## Crystals of space group P2 that contain aluminium: lattice parameter b and lattice parameter a

Below are 8 crystals of space group P2 that contain aluminium. The lattice parameter b and lattice parameter a in the table come from PBEsol calculations run in GPAW. The calculations do not produce the mean atomic mass. It is taken from the formula.

```
crystal	b (Å)	mean atomic mass (u)	a (Å)
AlCuMo2S8	6.7384	45	5.16
AlCuMo2Se8	7.0881	76	5.49
Ti2Al5Pt	5.5886	53	4.82
TaNbAl4	8.7678	64	4.95
Ti2Al5Ni	5.5441	36	4.75
AlCuMo2O8	5.5615	34	4.54
AlCuW2O8	5.5800	49	4.55
Sr2Al5Ga3	6.2302	52	6.21
```

There is a tendency for the lattice parameter b to be larger where the lattice parameter a is larger. Sr2Al5Ga3 has a larger lattice parameter a than TaNbAl4 (6.21 Å vs. 4.95 Å), yet the lattice parameter b of Sr2Al5Ga3 is smaller: 6.2302 Å vs. 8.7678 Å. For AlCuMo2O8 4.54 Å, AlCuMo2S8 5.16 Å, AlCuMo2Se8 5.49 Å, where only one element moves down the group, the lattice parameter a goes up each time.

The calculations do not settle whether each of these crystals can be made. Some are paper structures only.